For 8 point defects in crystals that contain aluminium, we calculated the distance to the site's neighbours and change in volume per atom with CHGNet 0.3.0 as implemented in the chgnet package.

| crystal | crystal structure | defect | mean distance to neighbours (Å) | change in volume (%) |
|---|---|---|---|---|
| ScAl2 | cubic Laves | 6.25% Hf | 3.151 | -0.189 |
| Al2O3 | Pnnm | 16.7% P | 2.317 | 9.101 |
| Sc3AlInN5 | Cm | Ga-doped, cell of 30 atoms | 2.231 | -0.534 |
| InAlN2 | P3m1 | 11.1% Cd | 2.221 | 0.013 |
| Sc4AlInN6 | C2/m | Ti-doped, cell of 24 atoms | 2.166 | -1.560 |
| Ti8Al4CN3 | P-3m1 | 16.7% O | 2.076 | -0.028 |
| Al5In3N8 | Pm | Zn-doped, cell of 32 atoms | 2.067 | -1.345 |
| AlPO4 | I-4 | Ge-doped, cell of 30 atoms | 1.754 | 3.424 |

No consistent trend connects the change in volume per atom with the distance to the site's neighbours in this table. A mean change in volume per atom of -0.691 % is found for the 5 crystals that contain nitrogen, while the other crystals average 4.112 %. The largest change in volume per atom in the table belongs to Al2O3 with 16.7% P, at 9.101 %, and the smallest change in volume per atom to Ti-doped Sc4AlInN6, at -1.560 %.